# Computed formation energy, minimum direct gap and mean nearest-neighbour distance for a set of crystals of three elements

The following data cover 9 crystals of three elements. For each crystal they give the formation energy, minimum direct gap and mean nearest-neighbour distance, calculated with r2SCAN in the unnamed code.

\begin{tabular}{lrrrr}
\hline
crystal & structure & formation energy (eV/atom) & minimum direct gap (eV) & mean nearest-neighbour distance (Å) \\
\hline
GeSnTe2 & R-3m & -0.122 & 0.28 & 3.0522 \\
ZnCd3O4 & C2/m & -1.286 & 0.29 & 2.2406 \\
BePbN2 & I-42d & 0.031 & 0.49 & 1.8971 \\
Al4GaSb5 & R3m & -0.261 & 1.00 & 2.6688 \\
AlGa3P4 & P-4m2 & -0.579 & 1.91 & 2.3633 \\
SrCaO2 & P-3m1 & -2.958 & 3.83 & 2.4760 \\
Zr3HfO8 & I4/mmm & -3.698 & 3.93 & 2.1956 \\
Cs3Na2Br5 & I4/mmm & -1.917 & 4.30 & 3.2445 \\
Ca4ClF7 & Pm & -3.952 & 6.65 & 2.2921 \\
\hline
\end{tabular}

Cs3Na2Br5 shows the largest mean nearest-neighbour distance in the table, with 3.2445 Å. BePbN2 lies at the other end, with 1.8971 Å. The formation energy varies without a clear dependence on the mean nearest-neighbour distance.